Below are 8 sheets that contain arsenic. For each, the table gives layer spacing, energy above the bulk, mean nearest-neighbour distance and electron affinity, calculated with rev-vdW-DF2 in VASP 6.6.1.

\begin{tabular}{lrrrr}
\hline
crystal & layer spacing (Å) & energy above the bulk (J/m²) & mean nearest-neighbour distance (Å) & electron affinity (eV) \\
\hline
AsN & 5.0867 & 0.39 & 1.9097 & 3.58 \\
As2S3 & 4.7879 & 0.38 & 2.2938 & 4.19 \\
BAs & 3.6941 & 0.33 & 1.9565 & 4.85 \\
AsPO4 & 4.1187 & 0.93 & 1.5942 & 4.89 \\
SnAsSe3 & 6.8505 & 0.25 & 2.5049 & 4.90 \\
CoAs2PCl2 & 6.6410 & 0.24 & 2.2309 & 4.98 \\
Ti2Tl2AsPSe10 & 5.7390 & 0.30 & 2.4439 & 5.00 \\
TiZnAs2S8 & 6.0946 & 0.30 & 2.2269 & 5.77 \\
\hline
\end{tabular}

Crystals with a larger electron affinity mostly have a lower energy above the bulk. The trend is not strict. One exception is AsPO4 compared with As2S3. The electron affinity of AsPO4 is larger (4.89 eV against 4.19 eV). Its energy above the bulk, 0.93 J/m², is still higher than the 0.38 J/m² of As2S3. TiZnAs2S8 and CoAs2PCl2 also break the pattern. TiZnAs2S8 has the larger electron affinity, 5.77 eV against 4.98 eV. Yet its energy above the bulk is higher: 0.30 J/m² against 0.24 J/m². BAs and AsPO4 have nearly the same electron affinity, 4.85 eV and 4.89 eV. Their energy above the bulk differs clearly: 0.33 J/m² against 0.93 J/m².